Point defects in crystals that contain tellurium: change in volume per atom and distance to the site's neighbours

I ran r2SCAN+rVV10 calculations in VASP 6.6.1 for 16 point defects in crystals that contain tellurium, and the table gives the resulting change in volume per atom and distance to the site's neighbours.

| crystal | crystal structure | defect | change in volume (%) | mean distance to neighbours (Å) |
|---|---|---|---|---|
| NbMoTe2Se2 | P-6m2 | Br-doped, cell of 24 atoms | -2.15 | 2.60 |
| Mo4Te3Se4S | P3m1 | Ta-doped, cell of 36 atoms | 0.58 | 2.66 |
| WMoTeSe3 | P3m1 | In-doped, cell of 24 atoms | 3.62 | 2.69 |
| Ge2Sb2Te5 | P-3m1 | Rh-doped, cell of 36 atoms | -1.98 | 2.74 |
| WTe2 | P6_3/mmc | 25% Ti | 2.07 | 2.75 |
| HfTe2 | CdI2 type | W-doped, cell of 27 atoms | -2.56 | 2.80 |
| Cd3HgTe4 | R3m | Bi-doped, cell of 32 atoms | 0.23 | 2.83 |
| WMoTe4 | P-6m2 | Sc-doped, cell of 24 atoms | 2.48 | 2.84 |
| W4Te3Se2S3 | Pm | 12.5% Sb | 2.76 | 2.86 |
| Pb2Bi2Te5 | P-3m1 | In-doped, cell of 36 atoms | -0.94 | 2.89 |
| Mo2TeSe2S | P3m1 | Bi-doped, cell of 24 atoms | 0.13 | 2.89 |
| MoTe2 | P6_3/mmc | Y-doped, cell of 24 atoms | 2.95 | 2.92 |
| Sn2Sb2Te5 | R3m | 25% Mg | -2.72 | 2.97 |
| GeBi2Te4 | R-3m | In-doped, cell of 28 atoms | -1.11 | 3.05 |
| SnPbTe2 | Amm2 | Sb-doped, cell of 24 atoms | -1.20 | 3.09 |
| GeSb2Te4 | R3m | 25% I | 4.21 | 3.34 |

Within this table, knowing the distance to the site's neighbours of a crystal tells one little about its change in volume per atom.